Crystals that contain niobium compared by Fermi velocity, volume per atom and density

For 8 crystals that contain niobium, the Fermi velocity, volume per atom and density below were calculated with MS2 in GPAW. The mean atomic mass follows directly from the formula and is not a calculated value.

| crystal | mean atomic mass (u) | mean Fermi velocity (×10⁵ m/s) | volume per atom (Å³) | density (g/cm³) |
|---|---|---|---|---|
| NbGe (zinc blende) | 83 | 3.355 | 24.308 | 5.654 |
| NbCo2Ir (P4/mmm) | 101 | 3.836 | 12.704 | 13.169 |
| NbSF2 (P4/mmm) | 41 | 4.892 | 19.413 | 3.485 |
| NbS (NiAs type) | 62 | 5.599 | 15.464 | 6.709 |
| NbS (WC type) | 62 | 5.832 | 15.488 | 6.699 |
| NbGe2 (I4/mmm) | 79 | 7.110 | 15.932 | 8.274 |
| NbC (rock salt) | 52 | 8.407 | 11.114 | 7.838 |
| NbN (rock salt) | 53 | 9.118 | 10.578 | 8.391 |

NbN has the highest Fermi velocity in the table, 9.118 ×10⁵ m/s. NbGe has the lowest Fermi velocity, 3.355 ×10⁵ m/s. Where the volume per atom is larger, the Fermi velocity tends to be lower. NbGe2 breaks this tendency: its volume per atom is larger than that of NbCo2Ir (15.932 Å³ against 12.704 Å³), yet its Fermi velocity is higher (7.110 ×10⁵ m/s against 3.836 ×10⁵ m/s).